# Table of outward shift of the neighbours, density of states near the Fermi level and defect formation energy for point defects in crystals that contain molybdenum

Below, the outward shift of the neighbours, density of states near the Fermi level and defect formation energy are listed for 7 point defects in crystals that contain molybdenum. These values were obtained from calculations with r2SCAN in VASP.

\begin{tabular}{lrrrrr}
\hline
crystal & crystal structure & defect & mean outward shift of neighbours (Å) & DOS within 0.4 eV of the Fermi level (states/eV per atom) & defect formation energy (eV) \\
\hline
TiMo3CN3 & P3m1 & Ti-on-Mo antisite (site 3 of 3), cell of 32 atoms & -0.01 & 0.335 & -1.97 \\
NbMoC2 & P-3m1 & Nb-on-Mo antisite, cell of 36 atoms & 0.02 & 0.559 & -0.76 \\
PtIrMo6 & Pm-3 & Ir-on-Pt antisite, cell of 32 atoms & -0.01 & 1.050 & -0.05 \\
Zr3MoC4 & R-3m & Mo-on-Zr antisite (site 1 of 2), cell of 32 atoms & -0.09 & 0.257 & 2.12 \\
TaWMo2P4 & Amm2 & Mo vacancy (site 2 of 2), cell of 23 atoms & -0.04 & 0.332 & 2.28 \\
ReMo3 & P4/mmm & Mo vacancy (next to 4 Mo and 4 Re), cell of 31 atoms & 0.00 & 0.717 & 2.39 \\
WMoSi4 & Cmmm & Mo vacancy, cell of 35 atoms & -0.04 & 0.123 & 3.90 \\
\hline
\end{tabular}

The outward shift of the neighbours ranges from -0.09 Å for the Mo-on-Zr antisite in Zr3MoC4 to 0.02 Å for the Nb-on-Mo antisite in NbMoC2. The density of states near the Fermi level and the outward shift of the neighbours broadly rise together: the crystals with a higher density of states near the Fermi level mostly have a larger outward shift of the neighbours. This does not hold for the Ir-on-Pt antisite in PtIrMo6 and the Nb-on-Mo antisite in NbMoC2. The density of states near the Fermi level of the Ir-on-Pt antisite in PtIrMo6 is higher (1.050 states/eV per atom against 0.559 states/eV per atom), but its outward shift of the neighbours is smaller, at -0.01 Å against 0.02 Å. The defects are taken as neutral, and their energies refer to atoms exchanged with the pure elements.